We calculated the change in volume per atom and distance to the site's neighbours of 9 point defects in crystals that contain niobium with SevenNet-0, using SevenNet. The results are collected in the table.

| crystal | crystal structure | defect | change in volume (%) | mean distance to neighbours (Å) |
|---|---|---|---|---|
| Ta6NbC7 | Immm | 8.33% Hf | 0.6 | 2.276 |
| Ba2TiNbO6 | P4/mmm | P-doped, cell of 30 atoms | 4.4 | 2.268 |
| TaNbCN | P3m1 | 11.1% F, −2.4% biaxial strain in the (0001) plane | 0.5 | 2.639 |
| Nb6AlSiC4 | P-6m2 | B-doped, cell of 48 atoms | 0.3 | 2.268 |
| Ta2Nb4CN2 | C2 | 8.33% Pb | 2.0 | 2.552 |
| TaNbAl6 | C2/m | 8.33% Sn | 2.4 | 2.938 |
| Nb2PC | P6_3/mmc | 25% As | 1.4 | 2.691 |
| YNbNi2Sn2 | R3m | Ca-doped, cell of 24 atoms | 0.1 | 3.015 |
| TaNb3C4 | Pm-3m | V-doped, cell of 32 atoms | -1.0 | 2.230 |

We see no clear connection between the distance to the site's neighbours and the change in volume per atom of these crystals. With a distance to the site's neighbours of 2.276 Å for Ta6NbC7 with 8.33% Hf and 2.268 Å for P-doped Ba2TiNbO6, the two are almost equal in distance to the site's neighbours. Their change in volume per atom, however, differs clearly: 0.6 % against 4.4 %.